### Minimum direct gap, ionisation energy and electron affinity of films that contain oxygen

Below are minimum direct gap, ionisation energy and electron affinity of 8 films that contain oxygen. All values come from TPSS calculations in VASP 6.6.1. The calculations use structures relaxed with r2SCAN.

```
crystal,crystal structure,film,minimum direct gap (eV),ionisation energy (eV),electron affinity (eV)
Cs2O(11-20),R-3m,6.2 Å,1.01,2.23,1.2
RbO(100),Immm,10.4 Å,1.09,2.00,0.9
ZnO(110),zinc blende,11.3 Å,1.15,5.83,4.7
LiInO2(110),I4_1/amd,7.7 Å,1.68,5.15,3.6
Li5AlO4(010),Pmmn,12.8 Å,3.44,4.77,1.4
Hf2N2O(101),I4/mmm,3.7 Å,3.52,5.15,2.0
SiO2(001),P4_12_12,5.3 Å,3.69,7.98,4.3
BeO(001),P4_2/mnm,8.1 Å,5.65,6.98,1.3
```

The minimum direct gap and the ionisation energy largely follow each other: a larger minimum direct gap usually comes with a higher ionisation energy. An exception: the minimum direct gap of Li5AlO4(010) is larger than that of ZnO(110) (3.44 eV against 1.15 eV), whereas its ionisation energy is lower (4.77 eV against 5.83 eV). The ionisation energy ranges from 2.00 eV for RbO(100) to 7.98 eV for SiO2(001).